For 8 crystals of four elements, the table reports the maximum zone-centre phonon frequency without LO shift and Poisson's ratio. All entries come from PET-OMat-S calculations that we run in UPET.

\begin{tabular}{lrr}
\hline
crystal & max. phonon at Γ, no LO shift (cm⁻¹) & Poisson's ratio \\
\hline
La2ScTiO6 (Pm) & 601.36 & 0.30 \\
CoPtRuSi6 (P3m1) & 362.19 & 0.38 \\
InAgAuPd (P3m1) & 186.20 & 0.40 \\
TiCo2NiSi2 (Pmc2\_1) & 415.64 & 0.32 \\
BaTiFe2O6 (R3) & 657.22 & 0.32 \\
ZrNbSiGe (R3m) & 367.52 & 0.34 \\
CoNi2Si2Ge (Pm) & 394.71 & 0.34 \\
In7As2P3N2 (Imm2) & 397.51 & 0.29 \\
\hline
\end{tabular}

The highest Poisson's ratio belongs to InAgAuPd (0.40) and the lowest Poisson's ratio to In7As2P3N2 (0.29). The maximum zone-centre phonon frequency without LO shift and the Poisson's ratio run in opposite directions: where the maximum zone-centre phonon frequency without LO shift is higher, the Poisson's ratio is usually lower. The trend does not hold for BaTiFe2O6 and In7As2P3N2. Although the maximum zone-centre phonon frequency without LO shift of BaTiFe2O6 is higher (657.22 cm⁻¹ against 397.51 cm⁻¹), its Poisson's ratio is higher (0.32 against 0.29). For the 3 entries that contain titanium, the average Poisson's ratio comes to 0.31, while the remaining entries average 0.35.

Whether all of these crystals can be prepared remains open from such calculations, since some exist only on paper.